For 9 point defects in crystals that contain oxygen, the change in volume per atom and distance to the site's neighbours were calculated with PBE, using VASP. The values are collected below.

```
crystal    crystal structure                                                              defect  change in volume (%)  mean distance to neighbours (Å)
SiO2                      C2                                                             12.5% N                 2.946                           1.6962
VO2                 P4_2/mnm                                           W-doped, cell of 24 atoms                 3.089                           1.9376
ReWO6                  Fm-3m                                          Nb-doped, cell of 32 atoms                 0.843                           1.9640
ZrHfTi2O8               Imm2                                          Nb-doped, cell of 36 atoms                 1.137                           2.0119
BaZrO3      cubic perovskite                                                              25% Ta                -1.826                           2.0378
NiO                     R-3m  Fe-doped, −3% biaxial strain in the (0001) plane, cell of 28 atoms                 0.670                           2.0923
HfSi2SnO8              I-4m2                                          Sb-doped, cell of 48 atoms                 0.803                           2.2552
SnO2                  rutile                      12.5% F, +3% biaxial strain in the (001) plane                 3.333                           2.2730
LuY2ScO6                P3m1                                           F-doped, cell of 30 atoms                 1.114                           2.3320
```

No crystal here has a distance to the site's neighbours above that of F-doped LuY2ScO6, which is 2.3320 Å, and none has one below that of SiO2 with 12.5% N, which is 1.6962 Å. Sorted by change in volume per atom, the crystals show no clear pattern in their distances to the site's neighbours.